### Crystals of space group P-4m2: maximum zone-centre phonon frequency without LO shift, elastic constant C12 and elastic constant C44

For 15 crystals of space group P-4m2, maximum zone-centre phonon frequency without LO shift, elastic constant C12 and elastic constant C44 were calculated with PET-OMat-S in UPET 0.3.1 and are tabulated below.

| crystal | max. phonon at Γ, no LO shift (cm⁻¹) | C12 (GPa) | C44 (GPa) |
|---|---|---|---|
| Ni3Pt3Pb2 | 176.5 | 135.6 | 47 |
| Mn3Fe2Pt3 | 226.9 | 115.2 | 95 |
| Hf4TiSi2GeO16 | 996.8 | 81.1 | 73 |
| InBN2 | 868.7 | 76.8 | 111 |
| Ge3C | 528.8 | 68.5 | 71 |
| Mn3Co3Ni2N2 | 631.5 | 58.9 | 64 |
| Li12ReMoN8 | 848.0 | 47.0 | 63 |
| CrAl2FeGe2 | 329.1 | 43.9 | 58 |
| HfGe2Sn | 209.2 | 40.4 | 4 |
| InBSb2 | 468.5 | 38.0 | 34 |
| Si14GePb | 481.4 | 27.1 | 63 |
| In6Sb5N | 283.5 | 24.6 | 25 |
| In3AsP2 | 307.3 | 21.7 | 39 |
| In2AsP | 281.1 | 21.1 | 38 |
| ZrSnS4 | 317.1 | 11.6 | 29 |

Ni3Pt3Pb2 has the highest elastic constant C12 (135.6 GPa), ZrSnS4 the lowest (11.6 GPa). A higher elastic constant C12 tends to go with a higher elastic constant C44. Counter to this, the elastic constant C44 of Ni3Pt3Pb2 (47 GPa) is lower than that of Ge3C (71 GPa), although Ni3Pt3Pb2 has the higher elastic constant C12 (135.6 GPa against 68.5 GPa). HfGe2Sn and In3AsP2 also deviate, since HfGe2Sn has the higher elastic constant C12 (40.4 GPa vs. 21.7 GPa) but the lower elastic constant C44 (4 GPa vs. 39 GPa).